**Crystals that contain oxygen: minimum direct gaps**

Below are the minimum direct gaps of 7 crystals that contain oxygen. They were calculated, not measured. The method was PBE0, and the program was Quantum ESPRESSO. Structures were not relaxed in this step. They had been relaxed beforehand with PBEsol. The mean atomic mass was taken from the formula. The calculations do not affect it.

```
crystal  structure  minimum direct gap (eV)  mean atomic mass (u)
LiO          P-6m2                    5.231                 11.47
SiO2      I4_1/amd                    9.671                 20.03
SiO2        P6_222                    8.365                 20.03
LiYO2     P6_3/mmc                    5.625                 31.96
NaNbO3         R3m                    5.692                 32.78
AgNO2         Imm2                    4.028                 38.47
KYO2          R-3m                    6.633                 40.00
```

SiO2 (I4_1/amd) has the largest minimum direct gap of the table, 9.671 eV. AgNO2 has the smallest, 4.028 eV. The mean atomic mass and the minimum direct gap show no clear relation in this table.